This table covers 9 crystals that contain aluminium. Their band gap and effective electron mass were obtained from calculations with PBE+D3(BJ) in CP2K. Before these calculations, the structures had been relaxed using LDA. The mean atomic mass is not a calculated result but follows directly from the chemical formula.

```
crystal	structure	band gap (eV)	mean atomic mass (u)	electron mass (mₑ)
Al5GaN6	P31m	4.031	24.06	0.304
AlGa2InO6	R3	2.883	37.72	0.260
Al4Cd2Se7S	R3m	1.633	65.54	0.127
Al3GaSbAs3	Cm	0.923	62.15	0.283
La2AlGaO6	R-3	4.383	47.05	0.920
Al4Cd2Se5S3	Cm	1.743	58.84	0.188
AlIn3As3P	R3m	0.429	78.40	0.037
Al4Cd2Se3S5	Cm	1.875	52.14	0.259
LaAlO3	R-3c	3.938	42.78	0.581
```

Of all entries, the largest effective electron mass belongs to La2AlGaO6 (0.920 mₑ) and the smallest effective electron mass to AlIn3As3P (0.037 mₑ). Where the effective electron mass is larger, the band gap is usually larger too. Take Al3GaSbAs3 and Al4Cd2Se5S3. The effective electron mass of Al3GaSbAs3 is larger, 0.283 mₑ against 0.188 mₑ, but its band gap, 0.923 eV, is smaller than that of Al4Cd2Se5S3, 1.743 eV. The 3 crystals that contain oxygen have a mean effective electron mass of 0.587 mₑ. For the others, the mean is 0.200 mₑ.